Calculated defect formation energy and density of states near the Fermi level of carbon interstitials in crystals that contain silicon

The following table holds calculated defect formation energy and density of states near the Fermi level for 8 carbon interstitials in crystals that contain silicon. We run all calculations with r2SCAN in GPAW.

<table>
<tr><th>crystal</th><th>crystal structure</th><th>defect</th><th>defect formation energy (eV)</th><th>DOS within 0.4 eV of the Fermi level (states/eV per atom)</th></tr>
<tr><td>Si3C</td><td>P3m1</td><td>C interstitial, cell of 37 atoms</td><td>0.10</td><td>0.161</td></tr>
<tr><td>Si4GeC</td><td>P3m1</td><td>C interstitial, cell of 25 atoms</td><td>2.62</td><td>0.186</td></tr>
<tr><td>CaSi2</td><td>R-3m</td><td>C interstitial, cell of 25 atoms</td><td>2.37</td><td>0.150</td></tr>
<tr><td>BaSi2</td><td>CdI2 type</td><td>C interstitial, cell of 28 atoms</td><td>2.36</td><td>0.335</td></tr>
<tr><td>Si3Ge2C</td><td>Imm2</td><td>C interstitial, cell of 31 atoms</td><td>1.78</td><td>0.090</td></tr>
<tr><td>Si5C3</td><td>P3m1</td><td>C interstitial, cell of 33 atoms</td><td>2.04</td><td>0.129</td></tr>
<tr><td>TaW3Si8</td><td>P4/mmm</td><td>C interstitial, cell of 25 atoms</td><td>4.06</td><td>0.238</td></tr>
<tr><td>TiSi</td><td>Pnma</td><td>C interstitial, cell of 33 atoms</td><td>1.75</td><td>0.412</td></tr>
</table>

The density of states near the Fermi level does not follow the defect formation energy in any clear way here.